The 10 point defects in crystals that contain germanium in the following table are characterised by their defect formation energy, maximum shift of a host atom and outward shift of the neighbours, each value being the result of a calculation with PET-OMat-S in UPET.

```
crystal,crystal structure,defect,defect formation energy (eV),max. shift of a host atom (Å),mean outward shift of neighbours (Å)
SiGe6,R-3m,"Ge-on-Si antisite, cell of 56 atoms",-0.09,0.05,0.0
SiGe,Cm,"Ge vacancy (site 6 of 6), cell of 23 atoms",2.39,0.33,-0.2
TiVSi2Ge2,F222,"Ge-on-Ti antisite, cell of 36 atoms",4.63,0.12,0.1
SiGe3S8,C2,"S vacancy (site 1 of 4), cell of 23 atoms",1.31,0.58,-0.4
Si4Ge3Sn,P3m1,"Si vacancy (next to 1 Ge and 3 Sn), cell of 31 atoms",1.01,0.28,-0.3
GeC,P-6m2,"C-on-Ge antisite, cell of 36 atoms",1.27,0.29,-0.3
SiGe5,C222_1,"Ge-on-Si antisite, cell of 24 atoms",0.02,0.04,0.0
NiPdGe,P4/nmm,"Pd-on-Ge antisite, cell of 24 atoms",2.12,0.25,0.1
SiGeSn2O8,P2,"Sn vacancy (site 1 of 2), cell of 47 atoms",10.30,0.23,0.0
Ge3N4,P31c,"N vacancy (site 4 of 4), cell of 27 atoms",2.43,0.08,-0.1
```

The outward shift of the neighbours broadly moves against the maximum shift of a host atom, so that crystals whose maximum shift of a host atom is larger tend to have an outward shift of the neighbours that is smaller. The tendency does not hold everywhere. Compared with the N vacancy in Ge3N4, the Pd-on-Ge antisite in NiPdGe has the larger maximum shift of a host atom (0.25 Å against 0.08 Å) but an outward shift of the neighbours that is larger, 0.1 Å against -0.1 Å. Only neutral defects are treated, and each energy is for atoms exchanged with the pure elements.